**Calculated change in volume per atom and distance to the site's neighbours for point defects in crystals that contain cobalt**

The table lists change in volume per atom and distance to the site's neighbours for 8 point defects in crystals that contain cobalt. All values were calculated with LAK in VASP.

| crystal | crystal structure | defect | change in volume (%) | mean distance to neighbours (Å) |
|---|---|---|---|---|
| Co3PdSi4 | R3 | 25% Ga | 3.420 | 2.66 |
| V2Co3Si4 | P-3m1 | 16.7% Pd | 3.409 | 2.51 |
| Co3NiSi8 | Pm-3m | 12.5% As | 2.686 | 2.36 |
| CoNiSiGe | Pmm2 | 12.5% Cu | 1.183 | 2.48 |
| CoNi3Si8 | Pm-3m | Ru-doped, cell of 48 atoms | 0.988 | 2.41 |
| CoNiSi4 | Pmmn | Mn-doped, cell of 24 atoms | 0.911 | 2.32 |
| Ta2Co | I4/mcm | 25% Fe, −1% biaxial strain in the (001) plane | 0.760 | 2.60 |
| Ti3Co3SiGe2 | P-6 | 16.7% As | −0.265 | 2.55 |

Here the change in volume per atom of a crystal does not help to predict its distance to the site's neighbours. Co3PdSi4 with 25% Ga has the largest change in volume per atom in the table, 3.420 %. Ti3Co3SiGe2 with 16.7% As has the smallest change in volume per atom, −0.265 %.